We calculate the density of states near the Fermi level, change in volume per atom and distance to the site's neighbours of 14 point defects in crystals that contain ruthenium with r2SCAN in the unnamed code and collect the values in the table below.

| crystal | crystal structure | defect | DOS within 0.4 eV of the Fermi level (states/eV per atom) | change in volume (%) | mean distance to neighbours (Å) |
|---|---|---|---|---|---|
| Ti4AlRu5 | P4/mmm | 5% Hf | 0.3 | 0.72 | 2.8571 |
| ZrRu | CsCl type | Pd-doped, cell of 32 atoms | 0.4 | 0.46 | 2.8471 |
| Pt3Ru2 | R-3m | Ag-doped, cell of 35 atoms | 1.0 | 0.25 | 2.8006 |
| Pt3Ru5 | Pmm2 | 8.33% Au | 1.1 | 0.48 | 2.7679 |
| Ru | hcp | 2.78% Ag | 0.8 | 0.61 | 2.7290 |
| AlRu | CsCl type | As-doped, cell of 32 atoms | 0.6 | 0.98 | 2.7278 |
| NbRu3 | P4/mmm | Co-doped, −1.6% biaxial strain in the (001) plane, cell of 32 atoms | 1.0 | −0.44 | 2.6847 |
| Al3Rh2Ru | P4/mmm | In-doped, cell of 24 atoms | 0.3 | 2.23 | 2.6529 |
| Al4RhRu3 | Im-3m | Pt-doped, cell of 32 atoms | 0.6 | 0.28 | 2.6157 |
| Ta3Ru5B2 | P4/mbm | Ti-doped, cell of 40 atoms | 0.2 | −0.57 | 2.6045 |
| RuSi | CsCl type | Ag-doped, cell of 32 atoms | 0.3 | 1.66 | 2.6009 |
| VRu | CsCl type | Ti-doped, cell of 32 atoms | 1.5 | 0.47 | 2.5966 |
| BaRuO3 | R-3m | In-doped, cell of 30 atoms | 0.6 | 2.93 | 2.1575 |
| ThRu2B2 | Fddd | 25% Fe | 0.4 | −3.67 | 1.9984 |

Knowing the distance to the site's neighbours tells us little about the density of states near the Fermi level here. The distance to the site's neighbours ranges from 1.9984 Å for ThRu2B2 with 25% Fe to 2.8571 Å for Ti4AlRu5 with 5% Hf.